## Results for crystals that contain gold: longitudinal speed of sound, maximum zone-centre phonon frequency without LO shift, basal-plane Drude plasma energy and basal-plane product of resistivity and mean free path

The table lists the longitudinal speed of sound, maximum zone-centre phonon frequency without LO shift, basal-plane Drude plasma energy and basal-plane product of resistivity and mean free path of 12 crystals that contain gold. I calculated all values with PBEsol in the unnamed plane-wave code.

| crystal | structure | longitudinal speed of sound (km/s) | max. phonon at Γ, no LO shift (cm⁻¹) | basal-plane Drude plasma energy (eV) | basal-plane product of resistivity and mean free path (×10⁻¹⁶ Ω m²) |
|---|---|---|---|---|---|
| InAuSn2 | P4/mmm | 2.83 | 128.01 | 8.6 | 8.663 |
| InCu2Au | P-3m1 | 3.54 | 215.99 | 8.1 | 7.935 |
| InNiAuSn | P3m1 | 3.85 | 230.99 | 7.7 | 7.625 |
| GaAg2Au | P-6m2 | 3.69 | 192.26 | 7.2 | 10.225 |
| InAuPd2Sn | P3m1 | 3.91 | 213.85 | 6.7 | 9.970 |
| AgAuPd2Sn2 | P-3m1 | 3.74 | 171.53 | 6.6 | 12.207 |
| InAu2Pd | I-4m2 | 3.58 | 158.46 | 6.5 | 10.297 |
| InAgAu2 | P3m1 | 3.15 | 167.64 | 6.4 | 12.766 |
| CoAuSn4 | P4/mmm | 3.63 | 173.55 | 5.0 | 15.270 |
| BaAl2AuGe | I4mm | 4.22 | 281.41 | 4.3 | 18.050 |
| YGaAu | P6_3/mmc | 4.16 | 205.61 | 4.3 | 20.340 |
| InNi2Au | P4/mmm | 4.55 | 227.23 | 3.2 | 25.965 |

The highest longitudinal speed of sound in the table belongs to InNi2Au (4.55 km/s), the lowest to InAuSn2 (2.83 km/s). The maximum zone-centre phonon frequency without LO shift and the longitudinal speed of sound tend to move together in this set: crystals with a higher maximum zone-centre phonon frequency without LO shift usually have a higher longitudinal speed of sound. Against this trend, InCu2Au has a longitudinal speed of sound of 3.54 km/s, which is lower than the 3.74 km/s of AgAuPd2Sn2, although its maximum zone-centre phonon frequency without LO shift of 215.99 cm⁻¹ is higher than the 171.53 cm⁻¹ of AgAuPd2Sn2. I found a further exception in InNiAuSn and YGaAu. The maximum zone-centre phonon frequency without LO shift of InNiAuSn is higher (230.99 cm⁻¹ versus 205.61 cm⁻¹ for YGaAu), but its longitudinal speed of sound is lower than that of YGaAu (3.85 km/s versus 4.16 km/s).